**Data set: density of states near the Fermi level and density of crystals that contain germanium**

The data set covers 8 crystals that contain germanium. Their density of states near the Fermi level and density are computed values, from PBEsol calculations run in the unnamed code.

| crystal | structure | DOS within 0.2 eV of the Fermi level (states/eV per atom) | density (g/cm³) |
|---|---|---|---|
| InGeSbSe4 | I-4m2 | 0.2 | 6.0 |
| MgGeBiN | P3m1 | 0.2 | 6.2 |
| BaCuGe3 | I4mm | 0.2 | 6.8 |
| ScRuGe | P-62m | 0.3 | 7.7 |
| CoGe2 | fluorite | 0.4 | 7.8 |
| PdRu3Si2Ge2 | Pm | 0.4 | 9.0 |
| ThCo2Ge2 | P4/nmm | 0.9 | 10.3 |
| GaIr3Ge2 | P6/mmm | 0.5 | 13.0 |

The values of density span from 6.0 g/cm³ (InGeSbSe4) up to 13.0 g/cm³ (GaIr3Ge2). In most cases, the entries with a higher density are also those with a higher density of states near the Fermi level. One counter-example is GaIr3Ge2, whose density of 13.0 g/cm³ is higher than the 10.3 g/cm³ of ThCo2Ge2. Even so, its density of states near the Fermi level is lower, at 0.5 states/eV per atom compared with 0.9 states/eV per atom.